The following table contains calculated bulk modulus and mean nearest-neighbour distance for 12 crystals that contain phosphorus. All calculations used PET-MAD-S 1.6 and were run in UPET 0.3.1.

```
crystal            bulk modulus (GPa)  mean nearest-neighbour distance (Å)
In6Sb3As2P (Pm)                  49.8                                2.663
CaZn2SbP (P3m1)                  57.3                                2.621
In3As2P (Imm2)                   58.6                                2.586
InP (zinc blende)                64.5                                2.556
MgSnAsP (R3m)                    51.8                                2.552
GaIn3SbP3 (R3m)                  60.6                                2.499
ZnPbP2 (P-4m2)                   64.3                                2.445
Al3Ga3As4P2 (Cm)                 70.2                                2.404
In4As2PN (P-42m)                 72.3                                2.376
AlIn5AsPN4 (Cm)                 105.2                                2.156
B8Sb3As2P3 (P3m1)               135.1                                2.061
Zn2GaPN4 (I-4)                  188.9                                1.786
```

The mean nearest-neighbour distance and the bulk modulus are inversely correlated in this set: a larger mean nearest-neighbour distance is mostly accompanied by a lower bulk modulus. The trend does not hold for In3As2P and MgSnAsP. The mean nearest-neighbour distance is larger for In3As2P (2.586 Å) than for MgSnAsP (2.552 Å), but the bulk modulus of In3As2P, 58.6 GPa, is higher than the 51.8 GPa of MgSnAsP. Another such case involves InP and GaIn3SbP3. Here InP has the larger mean nearest-neighbour distance (2.556 Å versus 2.499 Å), whereas its bulk modulus (64.5 GPa) is higher than that of GaIn3SbP3 (60.6 GPa). Zn2GaPN4 shows the highest bulk modulus of all entries, 188.9 GPa. At the other end of the range lies In6Sb3As2P, with 49.8 GPa.